## Mean nearest-neighbour distance and maximum zone-centre phonon frequency without LO shift across a set of crystals that contain tellurium

Each row of the table belongs to one of 9 crystals that contain tellurium and gives mean nearest-neighbour distance and maximum zone-centre phonon frequency without LO shift, calculated with optB88-vdW in SIESTA.

```
crystal               mean nearest-neighbour distance (Å)  max. phonon at Γ, no LO shift (cm⁻¹)
PbTe (rock salt)                                    3.295                                 30.54
Na2Te (antifluorite)                                3.155                                172.78
Sc4GeTe7 (P-3m1)                                    2.907                                242.38
ScSbTeSe2 (R3m)                                     2.828                                244.94
Hg2TeSe (R3m)                                       2.748                                163.56
Cd2TeSe (R3m)                                       2.726                                174.71
MoTeSe (P-6m2)                                      2.676                                318.61
MoTeS (R3m)                                         2.559                                395.92
Zn4TeSe3 (R3m)                                      2.492                                243.26
```

Looking at the mean nearest-neighbour distance alone, the range runs from 2.492 Å for Zn4TeSe3 to 3.295 Å for PbTe. In most cases, the mean nearest-neighbour distance is smaller where the maximum zone-centre phonon frequency without LO shift is higher. Compare Sc4GeTe7 with Hg2TeSe: Sc4GeTe7 has the higher maximum zone-centre phonon frequency without LO shift, 242.38 cm⁻¹ against 163.56 cm⁻¹, and still its mean nearest-neighbour distance (2.907 Å) is larger than that of Hg2TeSe (2.748 Å).